### Calculated mean nearest-neighbour distance and band gap of crystals that contain tellurium

Calculated values (r2SCAN, VASP 6.6.1) of the mean nearest-neighbour distance and band gap are tabulated for 9 crystals that contain tellurium.

<table>
<tr><th>crystal</th><th>structure</th><th>mean nearest-neighbour distance (Å)</th><th>band gap (eV)</th></tr>
<tr><td>Ga2TeSe2</td><td>I4_1md</td><td>2.45</td><td>2.097</td></tr>
<tr><td>TeSe3</td><td>Fmmm</td><td>2.81</td><td>0.000</td></tr>
<tr><td>WPb2TeO8</td><td>I-4</td><td>1.95</td><td>2.945</td></tr>
<tr><td>Ag2HgSiTe3Se</td><td>Cm</td><td>2.53</td><td>0.448</td></tr>
<tr><td>ThGeTe</td><td>I4/mmm</td><td>3.10</td><td>0.000</td></tr>
<tr><td>ThSiTe</td><td>I4/mmm</td><td>3.07</td><td>0.000</td></tr>
<tr><td>Sc4GeSnTe8</td><td>C222</td><td>2.91</td><td>0.464</td></tr>
<tr><td>Hg5TeSe4</td><td>I-4m2</td><td>2.70</td><td>0.000</td></tr>
<tr><td>Ge2Sb2Te4Se</td><td>Cm</td><td>2.76</td><td>0.286</td></tr>
</table>

As a rule, the mean nearest-neighbour distance falls as the band gap rises in this table. Sc4GeSnTe8 and Hg5TeSe4 run against this. Sc4GeSnTe8 has the larger band gap (0.464 eV against 0.000 eV), but its mean nearest-neighbour distance, 2.91 Å, is larger than the 2.70 Å of Hg5TeSe4. ThGeTe has the largest mean nearest-neighbour distance (3.10 Å) and WPb2TeO8 the smallest mean nearest-neighbour distance (1.95 Å).

Whether each of these crystals can actually be made is not established by such calculations, and some are known only on paper.